### Elastic constant C11 and Debye temperature computed for crystals with the spinel structure

The table lists the elastic constant C11 and Debye temperature of 6 crystals with the spinel structure, calculated with CHGNet 0.3.0 in the chgnet package.

```
crystal  C11 (GPa)  elastic Debye temperature (K)
MgFe2O4        148                          472.9
MgCr2O4        171                          495.6
MgRh2O4        172                          327.1
CdAl2O4        207                          496.2
Al2CuO4        229                          544.0
ZnAl2O4        240                          613.4
```

The Debye temperature ranges from 327.1 K for MgRh2O4 to 613.4 K for ZnAl2O4. Crystals with a higher Debye temperature mostly have a higher elastic constant C11 as well. MgFe2O4 and MgRh2O4 run counter to this tendency. The Debye temperature of MgFe2O4 (472.9 K) exceeds that of MgRh2O4 (327.1 K), whereas the elastic constant C11 of MgFe2O4 (148 GPa) is lower than that of MgRh2O4 (172 GPa). For the 3 entries that contain magnesium, the mean Debye temperature comes to 431.9 K. The other entries average 551.2 K.